For 8 crystals that contain magnesium, the band gaps were calculated with LDA using GPAW. The results are collected in the following table. All calculations were performed on structures that had been relaxed beforehand with rVV10. The mean atomic mass requires no calculation of the crystal, as it is fixed by the chemical formula.

| crystal | structure | band gap (eV) | mean atomic mass (u) |
|---|---|---|---|
| MgO | rock salt | 4.404 | 20.2 |
| MgH6C2 | P2_1/c | 3.420 | 6.0 |
| MgCl2 | P4/mmm | 2.125 | 31.7 |
| MgGe2SnO4 | Amm2 | 1.279 | 44.0 |
| MgGe3O4 | Amm2 | 1.239 | 38.3 |
| MgGeSn2O4 | Pm | 1.036 | 49.8 |
| MgSn3O4 | Amm2 | 1.019 | 55.6 |
| MgGeSe2 | P-6m2 | 0.000 | 63.7 |

There is a general tendency for the mean atomic mass to be lower in crystals with a larger band gap. The tendency does not hold for MgO and MgH6C2: with 4.404 eV the band gap of MgO is larger than the 3.420 eV of MgH6C2, while the mean atomic mass of MgO, 20.2 u, is higher than that of MgH6C2, 6.0 u. Dividing the table into the 4 crystals that contain germanium and the remainder gives mean band gaps of 0.889 eV and 2.742 eV, respectively. The band gap ranges from 0.000 eV for MgGeSe2 to 4.404 eV for MgO.